Calculated change in volume per atom and substitution energy of lead-doped crystals

For 14 lead-doped crystals, the change in volume per atom and substitution energy were calculated with PET-OMat-S using UPET 0.3.1. The results are given in the table below.

| crystal | crystal structure | defect | change in volume (%) | substitution energy (eV) |
|---|---|---|---|---|
| GaIn2AsP2 | P3m1 | Pb-doped, cell of 36 atoms | 1.081 | 1.28 |
| TaNO | C2/m | Pb-doped, cell of 48 atoms | 1.473 | 7.43 |
| NaInSe2 | R-3m | Pb-doped, cell of 28 atoms | 1.717 | 0.73 |
| BaBiO3 | R-3 | Pb-doped, cell of 30 atoms | -0.838 | 0.66 |
| Sc5GaN6 | C2/m | Pb-doped, cell of 36 atoms | 1.814 | 7.05 |
| LiNb3O8 | Cmcm | Pb-doped, cell of 48 atoms | -0.389 | 1.73 |
| NaIn2TlC2 | P-6m2 | Pb-doped, cell of 24 atoms | -0.540 | 0.25 |
| Fe6PdPt | P4/mmm | Pb-doped, cell of 32 atoms | 1.635 | 2.25 |
| Al3InO6 | R3 | Pb-doped, cell of 40 atoms | 5.299 | 7.83 |
| Ga5In2P7 | Imm2 | Pb-doped, cell of 28 atoms | 1.137 | 1.38 |
| GaInSb2 | P3m1 | Pb-doped, cell of 36 atoms | 0.939 | 0.71 |
| Zr2HfN3 | P-3m1 | Pb-doped, cell of 24 atoms | 3.732 | 6.45 |
| ScAl3N4 | Pmm2 | Pb-doped, cell of 32 atoms | 3.399 | 5.25 |
| AlP | zinc blende | Pb-doped, cell of 32 atoms | 1.852 | 2.22 |

On the whole, the substitution energy and the change in volume per atom rose together: crystals whose substitution energy was higher mostly also had a larger change in volume per atom. The trend was broken by Pb-doped TaNO and Pb-doped AlP: although the substitution energy was higher for Pb-doped TaNO (7.43 eV) than for Pb-doped AlP (2.22 eV), the change in volume per atom of Pb-doped TaNO was smaller, at 1.473 % against 1.852 %. The mean substitution energy was 6.54 eV among the 4 crystals that contain nitrogen and 1.90 eV among those that did not. With 7.83 eV, Pb-doped Al3InO6 showed the highest substitution energy of all entries. At the other end, the substitution energy of Pb-doped NaIn2TlC2 was 0.25 eV.

Each defect was neutral, and its energy was computed for atoms exchanged with the pure elements.